Comparison of volume per atom, Drude plasma energy, formation energy and basal-plane product of resistivity and mean free path across crystals that contain lutetium

The following values of volume per atom, Drude plasma energy, formation energy and basal-plane product of resistivity and mean free path were computed for 8 crystals that contain lutetium. All calculations were performed with r2SCAN in the unnamed plane-wave code.

```
crystal,volume per atom (Å³),Drude plasma energy (eV),formation energy (eV/atom),basal-plane product of resistivity and mean free path (×10⁻¹⁶ Ω m²)
LuAuSn (P6_3mc),22.682,1.868,-0.8127,69.42
Lu3Sb2S (P-3m1),24.979,3.534,-1.4701,22.32
LuRu2Si2 (I4/mmm),16.116,4.695,-0.9329,15.64
Lu2Y2O (P4/mmm),23.435,3.464,-1.1672,14.64
Lu3N2 (R-3m),16.537,3.095,-1.5904,13.26
LuZrN2 (R-3m),12.540,6.382,-2.0357,11.17
LuB2 (P6/mmm),11.111,5.851,-0.7776,10.29
LuNi2B2C (I4/mmm),10.399,4.804,-0.5752,9.52
```

At one end of the range lies LuZrN2, whose Drude plasma energy of 6.382 eV is the highest in the table. At the other end lies LuAuSn, with 1.868 eV. The Drude plasma energy and the basal-plane product of resistivity and mean free path are seen to move in opposite directions in most cases, so that crystals with a higher Drude plasma energy tend to show a smaller basal-plane product of resistivity and mean free path. If Lu3Sb2S is compared with Lu3N2, the tendency is seen to be reversed. The Drude plasma energy of Lu3Sb2S (3.534 eV) is higher than that of Lu3N2 (3.095 eV), whereas its basal-plane product of resistivity and mean free path (22.32 ×10⁻¹⁶ Ω m²) is larger than that of Lu3N2 (13.26 ×10⁻¹⁶ Ω m²). A further exception is given by LuZrN2 and LuNi2B2C: LuZrN2 has the higher Drude plasma energy (6.382 eV against 4.804 eV), yet its basal-plane product of resistivity and mean free path of 11.17 ×10⁻¹⁶ Ω m² is larger than the 9.52 ×10⁻¹⁶ Ω m² found for LuNi2B2C.